Table of volume per atom and longitudinal speed of sound for crystals of four elements

For 12 crystals of four elements, we calculated the volume per atom and longitudinal speed of sound with MACE-MPA-0, using MACE 0.3.16. The results are collected in the table below.

```
crystal     structure  volume per atom (Å³)  longitudinal speed of sound (km/s)
ZnSnSbP          Pmm2                  27.5                                 4.0
Sc2GaInSe6      P-6m2                  26.2                                 3.9
Ge3PbTeSe3     P4/mmm                  26.0                                 3.7
HgSiSbN          P3m1                  21.9                                 3.4
NiCu4AgSn2         Pm                  14.9                                 4.1
Ba2TaAsO6       Fm-3m                  14.7                                 5.6
HfTi2NiSi4         Pm                  14.6                                 5.9
CrW2As2C         Amm2                  14.0                                 4.1
Sr2HfRuO6        C2/m                  13.3                                 5.8
NaSrTa2O6        Cmmm                  13.0                                 6.1
Zr2HfCN2         I4mm                  12.2                                 7.3
Si2As3PO14         P1                  10.9                                 7.4
```

ZnSnSbP has the largest volume per atom in the table, at 27.5 Å³, and Si2As3PO14 has the smallest volume per atom, at 10.9 Å³. On the whole, the longitudinal speed of sound falls as the volume per atom rises. ZnSnSbP and HgSiSbN run against this pattern. ZnSnSbP has the larger volume per atom (27.5 Å³ vs. 21.9 Å³), and still its longitudinal speed of sound, 4.0 km/s, is higher than the 3.4 km/s found for HgSiSbN. The mean volume per atom is 13.0 Å³ among the 4 entries that contain oxygen and 19.7 Å³ among those that do not.